# Data set: net spin moment per atom, density of states near the Fermi level and degree of spin polarisation near the Fermi level of crystals of space group R3m that contain aluminium

VASP was used with PBE to calculate the net spin moment per atom, density of states near the Fermi level and degree of spin polarisation near the Fermi level of the 8 crystals of space group R3m that contain aluminium tabulated below.

| crystal | net moment per atom (μB) | DOS within 0.2 eV of the Fermi level (states/eV per atom) | degree of spin polarisation (%) |
|---|---|---|---|
| Nb3Mn3Al2 | 0.65 | 0.857 | 11.4 |
| Al2CoAg | 0.26 | 0.738 | 46.0 |
| Al3CoAg | 0.20 | 0.654 | 34.0 |
| AlNiCu3 | 0.05 | 0.535 | 18.7 |
| Al2CoCu | 0.24 | 0.748 | 46.8 |
| Al2CoCu2 | 0.19 | 0.660 | 38.3 |
| Al3CoN | 0.13 | 0.675 | 32.7 |
| AlCoAg | 0.37 | 0.691 | 45.5 |

Nb3Mn3Al2 has the highest density of states near the Fermi level of all entries, at 0.857 states/eV per atom. At the other end is AlNiCu3, with 0.535 states/eV per atom. As a rule, though not without exception, a larger net spin moment per atom is accompanied by a higher density of states near the Fermi level in this set. Al3CoAg and Al3CoN go against this tendency. The net spin moment per atom of Al3CoAg is larger (0.20 μB compared with 0.13 μB), but its density of states near the Fermi level, at 0.654 states/eV per atom, is lower than the 0.675 states/eV per atom of Al3CoN.